**Table of defect formation energy and maximum shift of a host atom: silicon interstitials**

For 12 silicon interstitials, the table shows defect formation energy and maximum shift of a host atom. These are results of PBEsol calculations run in GPAW.

```json
[
  {"crystal": "Si5GeSn2", "crystal structure": "P-42m", "defect": "Si interstitial, cell of 33 atoms", "defect formation energy (eV)": 2.89, "max. shift of a host atom (Å)": 0.064},
  {"crystal": "Si3GeC2", "crystal structure": "P3m1", "defect": "Si interstitial, cell of 25 atoms", "defect formation energy (eV)": 0.80, "max. shift of a host atom (Å)": 2.288},
  {"crystal": "Co3NiSi8", "crystal structure": "Pmmm", "defect": "Si interstitial, cell of 25 atoms", "defect formation energy (eV)": 3.00, "max. shift of a host atom (Å)": 0.290},
  {"crystal": "Si3Ge", "crystal structure": "Pmn2_1", "defect": "Si interstitial, +1.5% biaxial strain in the (001) plane, cell of 33 atoms", "defect formation energy (eV)": 3.20, "max. shift of a host atom (Å)": 0.213},
  {"crystal": "Si", "crystal structure": "diamond", "defect": "Si interstitial, cell of 55 atoms", "defect formation energy (eV)": 2.98, "max. shift of a host atom (Å)": 0.111},
  {"crystal": "SiGe7", "crystal structure": "Cmm2", "defect": "Si interstitial, −1% biaxial strain in the (110) plane, cell of 33 atoms", "defect formation energy (eV)": 3.61, "max. shift of a host atom (Å)": 2.371},
  {"crystal": "SiGe2Sn", "crystal structure": "P-4m2", "defect": "Si interstitial, cell of 33 atoms", "defect formation energy (eV)": 2.80, "max. shift of a host atom (Å)": 0.188},
  {"crystal": "SiC", "crystal structure": "P6_3mc", "defect": "Si interstitial, cell of 49 atoms", "defect formation energy (eV)": 8.75, "max. shift of a host atom (Å)": 0.208},
  {"crystal": "Si14GePb", "crystal structure": "P-42m", "defect": "Si interstitial, cell of 33 atoms", "defect formation energy (eV)": 2.25, "max. shift of a host atom (Å)": 2.254},
  {"crystal": "MoSi4C5", "crystal structure": "P3m1", "defect": "Si interstitial, cell of 41 atoms", "defect formation energy (eV)": 1.68, "max. shift of a host atom (Å)": 0.381},
  {"crystal": "Si2Ge3", "crystal structure": "R-3m", "defect": "Si interstitial, cell of 31 atoms", "defect formation energy (eV)": 2.97, "max. shift of a host atom (Å)": 1.560},
  {"crystal": "HfSiS", "crystal structure": "P4/nmm", "defect": "Si interstitial, −1% biaxial strain in the (001) plane, cell of 25 atoms", "defect formation energy (eV)": 5.51, "max. shift of a host atom (Å)": 0.325}
]
```

The maximum shift of a host atom ranges from 0.064 Å for the Si interstitial in Si5GeSn2 to 2.371 Å for the Si interstitial in SiGe7. The maximum shift of a host atom and the defect formation energy show no obvious connection here. Among the crystals, the 7 that contain germanium average 1.277 Å in maximum shift of a host atom. The others average 0.263 Å. Each defect is neutral, and its energy assumes that atoms come from or go to the pure elements.